**Films that contain lithium: electron affinity, ionisation energy and band gap**

I ran HSE06@PBE calculations in GPAW 26.7.0 for 9 films that contain lithium, and the table gives the resulting electron affinity, ionisation energy and band gap. The crystal structures had been relaxed with r2SCAN before these calculations.

<table>
<tr><th>crystal</th><th>crystal structure</th><th>film</th><th>electron affinity (eV)</th><th>ionisation energy (eV)</th><th>band gap (eV)</th></tr>
<tr><td>Li4PH(001)</td><td>I4_1/a</td><td>15.1 Å</td><td>1.801</td><td>3.855</td><td>2.05</td></tr>
<tr><td>Na5LiC6(010)</td><td>Imm2</td><td>12.1 Å</td><td>0.964</td><td>5.621</td><td>4.66</td></tr>
<tr><td>Li2S(11-20)</td><td>P6_3/mmc</td><td>9.7 Å</td><td>1.568</td><td>5.764</td><td>4.20</td></tr>
<tr><td>Li3AlGa2Se3S3(010)</td><td>Cm</td><td>16.5 Å</td><td>4.019</td><td>6.018</td><td>2.00</td></tr>
<tr><td>LiGaSe2(110)</td><td>I-42d</td><td>8.3 Å</td><td>3.320</td><td>6.678</td><td>3.36</td></tr>
<tr><td>LiHC2O2(010)</td><td>P-1</td><td>14.1 Å</td><td>2.758</td><td>7.245</td><td>4.49</td></tr>
<tr><td>LiCl(110)</td><td>rock salt</td><td>19.7 Å</td><td>1.306</td><td>7.704</td><td>6.40</td></tr>
<tr><td>LiGaO2(010)</td><td>Pna2_1</td><td>9.6 Å</td><td>3.255</td><td>7.801</td><td>4.55</td></tr>
<tr><td>LiF(110)</td><td>rock salt</td><td>7.2 Å</td><td>0.903</td><td>8.909</td><td>8.01</td></tr>
</table>

There is a general tendency for the electron affinity to be smaller in crystals whose band gap is larger, with some departures. An exception is LiGaO2(010): its band gap (4.55 eV) is larger than that of Li4PH(001) (2.05 eV), yet its electron affinity (3.255 eV) is larger than that of Li4PH(001) (1.801 eV). For the 3 crystals that contain gallium, the electron affinity averages 3.531 eV. The remaining crystals average 1.550 eV.